The table lists effective hole mass, formation energy and band gap for 7 crystals of three elements. All values were calculated with r2SCAN+rVV10 in VASP.

\begin{tabular}{lrrr}
\hline
crystal & hole mass (mₑ) & formation energy (eV/atom) & band gap (eV) \\
\hline
Si3SnO6 (R-3) & 0.45 & -1.8716 & 1.35 \\
Hg2WO4 (C2/c) & 0.59 & -1.5087 & 1.91 \\
Hg2MoO4 (C2/c) & 0.56 & -1.4240 & 1.84 \\
Ge3Sn5O8 (Imm2) & 1.56 & -1.3409 & 0.38 \\
Al2TeSe (R3m) & 0.42 & -0.5936 & 1.34 \\
PdPt3S4 (Fmmm) & 0.45 & -0.5543 & 0.37 \\
WMoTe4 (Cm) & 1.36 & -0.1883 & 0.98 \\
\hline
\end{tabular}

The largest band gap in the table belongs to Hg2WO4. The smallest belongs to PdPt3S4. As a rule, a larger band gap comes with a lower formation energy. The rule is not strict.

Hg2WO4 and Si3SnO6 are one exception. The band gap of Hg2WO4 is larger (1.91 eV against 1.35 eV). But its formation energy is higher (-1.5087 eV/atom against -1.8716 eV/atom). The band gap of Si3SnO6 is 1.35 eV. For Al2TeSe, it is 1.34 eV, nearly the same. But the formation energy values are -1.8716 eV/atom and -0.5936 eV/atom.